Below are the elastic constant C11, Debye temperature and lattice parameter a of 7 crystals of space group Pm-3. They were calculated with PBEsol. The program was VASP 6.6.1.

| crystal | C11 (GPa) | elastic Debye temperature (K) | a (Å) |
|---|---|---|---|
| Ta7Ir | 397.54 | 299.3 | 5.1767 |
| Nb6BiSb | 325.82 | 360.5 | 5.2708 |
| Nb6CoRh | 400.61 | 412.6 | 5.0627 |
| IrMo7 | 542.11 | 441.7 | 4.9668 |
| AlPtMo6 | 515.14 | 461.0 | 4.9417 |
| V6CoRh | 436.15 | 550.3 | 4.6590 |
| Cr6InSi | 395.00 | 559.2 | 4.6136 |

In most cases, the crystal with the higher Debye temperature has the smaller lattice parameter a. Nb6BiSb and Ta7Ir form an exception. Nb6BiSb has the higher Debye temperature of the two, with 360.5 K against 299.3 K. Its lattice parameter a, however, is larger, with 5.2708 Å against 5.1767 Å. The lattice parameter a ranges from 4.6136 Å for Cr6InSi to 5.2708 Å for Nb6BiSb.